### Volume per atom, formation energy and bulk modulus, crystals that contain tellurium

Volume per atom, formation energy and bulk modulus of 6 crystals that contain tellurium, from PBE+D3(BJ) calculations in VASP.

```
crystal	structure	volume per atom (Å³)	formation energy (eV/atom)	bulk modulus (GPa)
GaTe	P6_3/mmc	29.93	-0.3042	27.3
NbTeSe	P6_3mc	23.49	-0.6309	45.6
BiPTe2	P3m1	27.88	0.0144	49.9
Mo2TeSe3	P-3m1	20.77	-0.5569	54.0
WTeSe	P-6m2	21.96	-0.2834	54.3
MoTeS	P6_3mc	20.27	-0.5953	59.4
```

On the whole, the larger the volume per atom, the lower the bulk modulus. Against the trend, BiPTe2 has a larger volume per atom than NbTeSe, 27.88 Å³ against 23.49 Å³, while its bulk modulus of 49.9 GPa is higher than the 45.6 GPa of NbTeSe. Volume per atom is largest for GaTe (29.93 Å³) and smallest for MoTeS (20.27 Å³). For the 3 crystals that contain selenium, the mean volume per atom is 22.07 Å³, compared with 26.03 Å³ for the rest.